Calculated effective electron mass, band gap and formation energy of crystals that contain sodium

This table holds effective electron mass, band gap and formation energy for 15 crystals that contain sodium. The calculations used PBE as implemented in VASP. Unlike the other columns, the mean atomic mass follows directly from the formula.

| crystal | structure | electron mass (mₑ) | band gap (eV) | formation energy (eV/atom) | mean atomic mass (u) |
|---|---|---|---|---|---|
| Na3VH6O7 | R3 | 4.71 | 3.9 | -1.580 | 14 |
| NaLi3O2 | Pn-3m | 0.54 | 3.8 | -1.571 | 13 |
| Na4LiH5 | I4/mmm | 0.57 | 3.7 | -0.208 | 10 |
| Na3LiH4 | Pm-3m | 0.64 | 3.6 | -0.206 | 10 |
| CsNaHI | P4mm | 0.47 | 3.1 | -0.801 | 71 |
| Cs2Na2SiO4 | P-1 | 0.42 | 2.9 | -2.000 | 45 |
| Na2La2SeO3 | Imm2 | 0.44 | 2.4 | -2.368 | 56 |
| Na4SnS4 | P-42_1c | 0.32 | 2.1 | -0.968 | 38 |
| NaLiNb2O6 | Cmmm | 0.43 | 1.7 | -2.518 | 31 |
| Na2Bi2SeO3 | Imm2 | 0.61 | 1.6 | -1.115 | 74 |
| NaLiAg8Cl10 | P-1 | 0.30 | 1.4 | -0.716 | 62 |
| NaBiSeS | Pmn2_1 | 0.32 | 0.9 | -0.577 | 86 |
| NaPSeS | R3m | 0.18 | 0.6 | -0.369 | 41 |
| NaLiMn2O4 | P2/m | 1.86 | 0.6 | -1.771 | 25 |
| Na2NbPS6 | R3 | 0.85 | 0.5 | -0.616 | 36 |

We see no clear link between the band gap and the formation energy here. Band gaps calculated with PBE tend to be smaller than measured ones. These calculations do not show whether all of these crystals can be made. Some exist only on paper.